Overview of mean nearest-neighbour distance and formation energy for crystals that contain silicon

Below are 8 crystals that contain silicon with their mean nearest-neighbour distance and formation energy, as calculated in the unnamed plane-wave code with r2SCAN. The mean atomic mass in the table comes straight from the formula, not from the calculations.

```
crystal      structure  mean nearest-neighbour distance (Å)  mean atomic mass (u)  formation energy (eV/atom)
PdIrRu2Si2       P-6m2                                2.492                  92.8                       -0.28
ZnSiPb        P6_3/mmc                                2.918                 100.2                        0.58
TiTa3Si6Ge2         C2                                2.554                  75.4                       -0.38
Ti2SiPbO6       P4/mmm                                2.091                  42.7                       -2.20
NbMo2Si6          C222                                2.544                  50.4                       -0.46
MgZnSiGeP4         I-4                                2.317                  39.3                       -0.39
Si2Sn               Cm                                2.438                  58.3                        0.15
Fe2PtSi          F-43m                                2.545                  83.7                       -0.31
```

On the whole, the mean nearest-neighbour distance and the mean atomic mass go up together: a larger mean nearest-neighbour distance tends to come with a higher mean atomic mass. TiTa3Si6Ge2 and PdIrRu2Si2 do not follow this. The mean nearest-neighbour distance of TiTa3Si6Ge2 is larger (2.554 Å versus 2.492 Å), but its mean atomic mass of 75.4 u is lower than the 92.8 u of PdIrRu2Si2. With a mean nearest-neighbour distance of 2.554 Å for TiTa3Si6Ge2 and 2.544 Å for NbMo2Si6, the two are almost equal there, yet the mean atomic mass is 75.4 u against 50.4 u. The mean nearest-neighbour distance ranges from 2.091 Å for Ti2SiPbO6 up to 2.918 Å for ZnSiPb.